# The linear thermal expansion coefficient at 300 K, heat capacity at 300 K, product of resistivity and mean free path and lattice parameter a of crystals of the Cu3Au type

The table below lists the linear thermal expansion coefficient at 300 K, heat capacity at 300 K, product of resistivity and mean free path and lattice parameter a of 13 crystals of the Cu3Au type, all calculated with PBEsol in VASP.

```
crystal  linear thermal expansion at 300 K (×10⁻⁶/K)  isobaric heat capacity at 300 K (J/(K·mol of atoms))  resistivity × mean free path (×10⁻¹⁶ Ω m²)  a (Å)
CuIr3                                            8.5                                                 25.46                                        5.08   3.79
CuMo3                                            7.0                                                 24.03                                        7.24   3.85
Li3Ag                                           34.5                                                 23.29                                       10.92   4.01
Pt3Rh                                            8.0                                                 25.60                                        3.54   3.88
LuPt3                                            9.2                                                 25.15                                       10.36   4.01
NbIr3                                            5.9                                                 24.27                                       12.22   3.88
Cu3Rh                                           11.8                                                 24.51                                        8.41   3.63
PtRu3                                            7.3                                                 24.68                                        4.06   3.80
TaRh3                                            7.1                                                 24.24                                        9.74   3.85
Ag3Pt                                           13.3                                                 25.10                                        9.45   4.01
Pt3Ir                                            7.8                                                 25.59                                        4.03   3.90
AgPt3                                            9.3                                                 25.19                                        6.69   3.94
Ni3Si                                           10.7                                                 23.11                                       24.66   3.46
```

Among these crystals, the largest product of resistivity and mean free path belongs to Ni3Si (24.66 ×10⁻¹⁶ Ω m²) and the smallest product of resistivity and mean free path to Pt3Rh (3.54 ×10⁻¹⁶ Ω m²). A tendency can be seen for the heat capacity at 300 K to be lower in crystals whose product of resistivity and mean free path is larger. Against this trend, LuPt3 has a larger product of resistivity and mean free path than CuMo3 (10.36 ×10⁻¹⁶ Ω m² and 7.24 ×10⁻¹⁶ Ω m²), but a heat capacity at 300 K that is higher, 25.15 J/(K·mol of atoms) as opposed to 24.03 J/(K·mol of atoms).